A table of mean nearest-neighbour distance, formation energy and density for crystals of three elements

We begin with a table of 15 crystals of three elements and their mean nearest-neighbour distance, formation energy and density. The values come from calculations with rVV10, carried out in the unnamed plane-wave code.

\begin{tabular}{lrrr}
\hline
crystal & mean nearest-neighbour distance (Å) & formation energy (eV/atom) & density (g/cm³) \\
\hline
VMoS4 (C2/m) & 2.3936 & -0.847 & 4.23 \\
MoTeS (R3m) & 2.5590 & -0.523 & 6.44 \\
B2SbN (Amm2) & 1.7394 & 0.568 & 3.72 \\
Pt3SnS8 (P-3m1) & 2.4533 & -0.491 & 6.58 \\
W2MoTe6 (P3m1) & 2.7673 & -0.038 & 8.48 \\
BiBrO (P4/nmm) & 2.6526 & -1.376 & 7.76 \\
Ga2SeS (Cm) & 2.4104 & -0.649 & 4.33 \\
GePb3Se4 (R-3m) & 2.7330 & -0.317 & 6.79 \\
GePb3Se4 (C2/m) & 2.7210 & -0.315 & 6.77 \\
Te3C4N5 (P-1) & 1.5564 & 0.515 & 4.21 \\
ZnH6C2 (P2\_1/c) & 1.1939 & -0.099 & 1.84 \\
Hf3TiTe8 (R-3m) & 2.8710 & -0.709 & 7.07 \\
In2TeO3 (Pma2) & 2.1064 & -0.945 & 5.16 \\
W2SeS3 (P3m1) & 2.4638 & -0.783 & 7.80 \\
TeH3C4 (P2\_1/c) & 1.2519 & 0.151 & 2.78 \\
\hline
\end{tabular}

Crystals with a higher density tend to have a larger mean nearest-neighbour distance as well. An exception is W2SeS3. Its density (7.80 g/cm³) is higher than that of GePb3Se4 (R-3m) (6.79 g/cm³), while its mean nearest-neighbour distance (2.4638 Å) is smaller than that of GePb3Se4 (R-3m) (2.7330 Å).